# Crystals of space group R3m that contain selenium: density, longitudinal speed of sound and minimum direct gap

The table below lists the density, longitudinal speed of sound and minimum direct gap of 6 crystals of space group R3m that contain selenium, calculated with PBEsol in SIESTA 5.4.2.

```
crystal     density (g/cm³)  longitudinal speed of sound (km/s)  minimum direct gap (eV)
GeSe                   5.56                                3.84                      0.4
MgCd3SeS3              4.49                                4.34                      1.5
Cd2TeSe                5.66                                3.34                      0.2
NbAu3Te3Se             7.97                                2.46                      1.3
ZnCd3SeS3              5.05                                4.32                      1.2
NbCu3Te3Se             6.19                                3.22                      1.4
```

Without exception, the ranking by density is the ranking by longitudinal speed of sound turned upside down. Taking only the 3 crystals that contain tellurium, the longitudinal speed of sound averages 3.01 km/s, whereas the others average 4.17 km/s.